We calculated the mean nearest-neighbour distance, formation energy and effective hole mass for 8 crystals that contain aluminium and collected the results in the table below. The method was PBE+D3(BJ), and the program was VASP. The mean atomic mass depended only on the formula, so it was not part of the calculated results.

```json
[
  {"crystal": "Al2SbAs", "structure": "Pca2_1", "mean nearest-neighbour distance (Å)": 2.5095, "mean atomic mass (u)": 62.66, "formation energy (eV/atom)": -0.2233, "hole mass (mₑ)": 0.25},
  {"crystal": "Al2AsPSe4S4", "structure": "P-4", "mean nearest-neighbour distance (Å)": 2.2234, "mean atomic mass (u)": 50.33, "formation energy (eV/atom)": -0.4324, "hole mass (mₑ)": 0.91},
  {"crystal": "Al2AsPSe4S4", "structure": "P2", "mean nearest-neighbour distance (Å)": 2.2229, "mean atomic mass (u)": 50.33, "formation energy (eV/atom)": -0.4333, "hole mass (mₑ)": 0.91},
  {"crystal": "AlB3N4", "structure": "P-6m2", "mean nearest-neighbour distance (Å)": 1.5625, "mean atomic mass (u)": 14.43, "formation energy (eV/atom)": -0.6122, "hole mass (mₑ)": 1.24},
  {"crystal": "Al4In4Se5S3", "structure": "Pm", "mean nearest-neighbour distance (Å)": 2.4595, "mean atomic mass (u)": 66.14, "formation energy (eV/atom)": -0.6145, "hole mass (mₑ)": 0.34},
  {"crystal": "AlGaInSe2S", "structure": "Cm", "mean nearest-neighbour distance (Å)": 2.4295, "mean atomic mass (u)": 66.92, "formation energy (eV/atom)": -0.6269, "hole mass (mₑ)": 0.35},
  {"crystal": "Al2CdSiO6", "structure": "P-3m1", "mean nearest-neighbour distance (Å)": 1.8363, "mean atomic mass (u)": 29.05, "formation energy (eV/atom)": -2.2452, "hole mass (mₑ)": 1.34},
  {"crystal": "LuAlO3", "structure": "P3m1", "mean nearest-neighbour distance (Å)": 1.9337, "mean atomic mass (u)": 49.99, "formation energy (eV/atom)": -3.1971, "hole mass (mₑ)": 1.28}
]
```

The mean nearest-neighbour distance and the effective hole mass tended to move in opposite directions. Crystals whose mean nearest-neighbour distance was larger mostly had an effective hole mass that was smaller. The trend did not hold for every pair. Al2CdSiO6 had the larger mean nearest-neighbour distance (1.8363 Å against 1.5625 Å), yet its effective hole mass (1.34 mₑ) was larger than that of AlB3N4 (1.24 mₑ). The mean nearest-neighbour distance was largest for Al2SbAs at 2.5095 Å and smallest for AlB3N4 at 1.5625 Å.